A table of computed bulk modulus, elastic constant C33 and minimum direct gap for crystals of space group P-3m1

Using PBE in VASP, we computed the bulk modulus, elastic constant C33 and minimum direct gap of 8 crystals of space group P-3m1. The table summarizes these results.

| crystal | bulk modulus (GPa) | C33 (GPa) | minimum direct gap (eV) |
|---|---|---|---|
| CsAu3Se2 | 7.01 | 7.4 | 2.431 |
| AlGa2InO6 | 180.17 | 284.5 | 2.015 |
| Ag3IBr2 | 37.02 | 46.6 | 0.791 |
| Ca2NCl | 54.71 | 129.0 | 2.288 |
| In2O3 | 108.86 | 82.5 | 0.539 |
| Ba2SrO3 | 72.44 | 129.4 | 2.426 |
| ScIn3O6 | 146.15 | 198.9 | 1.214 |
| KInBr2 | 14.72 | 27.0 | 2.737 |

At 284.5 GPa, AlGa2InO6 shows the highest elastic constant C33 of the set. CsAu3Se2 shows the lowest, with 7.4 GPa. In most cases, the crystals with a higher elastic constant C33 also have a higher bulk modulus. Ca2NCl and In2O3 form an exception. Ca2NCl leads in elastic constant C33, with 129.0 GPa against 82.5 GPa. Its bulk modulus is lower nonetheless, with 54.71 GPa against 108.86 GPa. For the 4 crystals that contain oxygen, the elastic constant C33 averages 173.8 GPa. For the others, it averages 52.5 GPa.